**Crystals of space group R-3m: Young's modulus and transverse speed of sound from calculation**

Each of the 9 crystals of space group R-3m in this table has its Young's modulus and transverse speed of sound from a PET-MAD-S 1.6+D3(BJ) calculation run in UPET 0.3.1.

\begin{tabular}{lrr}
\hline
crystal & Young's modulus (GPa) & transverse speed of sound (km/s) \\
\hline
Sc2Al2GaN5 & 415.9 & 5.90 \\
YSc3Al4N8 & 388.0 & 5.95 \\
Sc2Al2InN5 & 384.8 & 5.43 \\
YSc2Al2N5 & 356.9 & 5.56 \\
ZnGeN2 & 286.4 & 3.89 \\
KCoO2 & 222.3 & 4.24 \\
NaYF4 & 95.1 & 3.17 \\
NaSbF4 & 76.8 & 2.61 \\
KSbS2 & 63.9 & 2.66 \\
\hline
\end{tabular}

As a rule, though not without exceptions, the transverse speed of sound is higher where the Young's modulus is higher. The rule does not hold for every pair. Sc2Al2GaN5 has a higher Young's modulus than YSc3Al4N8 (415.9 GPa against 388.0 GPa), yet a lower transverse speed of sound (5.90 km/s against 5.95 km/s).